The table lists the ionisation energy and band gap of 10 films with (11-20) faces, calculated at the HSEsol level with VASP. Prior to these calculations, all structures had been relaxed using PBE.

\begin{tabular}{lrrrr}
\hline
crystal & crystal structure & film & ionisation energy (eV) & band gap (eV) \\
\hline
In2SbAs(11-20) & P3m1 & 9.1 Å & 5.338 & 1.374 \\
GaInSbAs(11-20) & R3m & 8.8 Å & 5.169 & 1.343 \\
CdS(11-20) & NiAs type & 11.5 Å & 6.833 & 2.264 \\
GeTe(11-20) & R3m & 8.5 Å & 5.107 & 1.004 \\
AlGaSbAs(11-20) & P3m1 & 8.4 Å & 5.448 & 1.573 \\
MgAlGaO4(11-20) & R3m & 6.3 Å & 7.366 & 4.048 \\
CsNaF2(11-20) & R-3m & 5.7 Å & 6.554 & 5.599 \\
Hg2TeSe(11-20) & P3m1 & 9.1 Å & 5.856 & 1.292 \\
Al2AsP(11-20) & P3m1 & 6.0 Å & 6.062 & 1.749 \\
AlIn2As3(11-20) & P3m1 & 6.4 Å & 5.560 & 1.048 \\
\hline
\end{tabular}

Crystals with a larger band gap tend to have a higher ionisation energy. One departure from the trend concerns In2SbAs(11-20) and Hg2TeSe(11-20): the band gap of In2SbAs(11-20) is larger (1.374 eV versus 1.292 eV), yet its ionisation energy (5.338 eV) is lower than that of Hg2TeSe(11-20) (5.856 eV). The band gap ranges from 1.004 eV for GeTe(11-20) to 5.599 eV for CsNaF2(11-20). The mean band gap is 1.417 eV for the 5 crystals that contain arsenic and 2.841 eV for all others.